# Calculated band gaps for crystals of four elements

Below are band gaps for 14 crystals of four elements. The values come from WC calculations run in GPAW 26.7.0. Structures come from an earlier relaxation with PBEsol. Mean atomic mass is a property of the formula, not a result of these runs.

| crystal | band gap (eV) | mean atomic mass (u) |
|---|---|---|
| Zn3Hg2Te3S2 (Cm) | 0.000 | 104.4 |
| Cs2HgBiF6 (Fm-3m) | 0.000 | 78.9 |
| Zn4Te2SeS (Cm) | 0.823 | 78.5 |
| ZnSnPbCl6 (P312) | 1.508 | 67.1 |
| CeFePO (P4/nmm) | 0.000 | 60.7 |
| Al4CoRh2Ru (P4mm) | 0.000 | 59.2 |
| LiLaGeP2 (Pmmm) | 0.000 | 56.1 |
| TiRu2BiO6 (R3) | 0.000 | 55.5 |
| BaSrCu4O4 (I-4m2) | 1.601 | 54.3 |
| BaTi2PbO6 (Pm) | 1.880 | 53.6 |
| HfTiRu2O8 (P4mm) | 0.746 | 46.4 |
| MgZnSn2O6 (R3) | 1.943 | 42.3 |
| BaCaTi2O6 (Fm-3m) | 1.838 | 36.9 |
| RbNaCO3 (P3m1) | 3.133 | 28.1 |

The table shows a tendency: a higher mean atomic mass goes mostly with a smaller band gap. The tendency does not always hold. For Zn4Te2SeS, the mean atomic mass is higher than for TiRu2BiO6 (78.5 u against 55.5 u), and still its band gap is larger (0.823 eV against 0.000 eV). Of the crystals listed, 3 contain barium. For them the band gap averages 1.773 eV. The remaining crystals average 0.741 eV. These results say nothing about whether each crystal can be made. A few exist only on paper.